# Computed mean nearest-neighbour distance, work function, surface energy and density of states near the Fermi level for films with (001) faces

In the following table, 15 films with (001) faces are compared by their mean nearest-neighbour distance, work function, surface energy and density of states near the Fermi level, as calculated with PBEsol in VASP.

```
crystal,crystal structure,film,mean nearest-neighbour distance (Å),work function (eV),surface energy (J/m²),DOS within 0.2 eV of the Fermi level (states/eV per atom)
LaS(001),rock salt,14.5 Å,2.851,2.3,0.658,0.4
TiTa2N3(001),I4/mmm,13.0 Å,2.120,3.0,1.254,0.4
TaNb2CN2(001),Immm,9.4 Å,2.122,3.5,1.985,0.6
Ti2MoSi6(001),C222,13.0 Å,2.540,3.7,2.190,0.6
Ta2VSi6(001),C222,19.4 Å,2.520,4.1,2.586,0.6
In(001),I4/mmm,6.8 Å,3.253,4.2,0.487,0.5
TiAl2(001),Cmcm,9.4 Å,2.711,4.2,1.863,0.8
Al2CuPt(001),P2_1,4.8 Å,2.460,4.6,1.229,0.4
InP(001),rock salt,10.9 Å,2.683,4.7,0.433,0.5
Ni2AuSn(001),Cmcm,8.6 Å,2.578,4.8,1.272,0.7
Ti2WSi6(001),C2/m,9.1 Å,2.565,4.9,2.040,0.6
W2Mo(001),Fmmm,6.7 Å,2.664,5.0,3.605,0.9
Ni5Pd(001),P2/m,18.3 Å,2.457,5.2,2.387,1.7
Ir(001),fcc,13.4 Å,2.673,5.7,3.379,1.1
AuO2(001),I4_1/amd,9.5 Å,2.065,6.5,1.504,1.0
```

A higher density of states near the Fermi level tends to go with a larger work function, although the relation is not strict. The tendency does not hold for TaNb2CN2(001) and Al2CuPt(001): TaNb2CN2(001) has the higher density of states near the Fermi level of the two, 0.6 states/eV per atom against 0.4 states/eV per atom, but its work function, 3.5 eV, is smaller than that of Al2CuPt(001), 4.6 eV. Values of the work function extend from 6.5 eV in the case of AuO2(001) to 2.3 eV in the case of LaS(001). For the 3 crystals that contain tantalum, the mean work function comes to 3.5 eV, whereas the other crystals average 4.7 eV.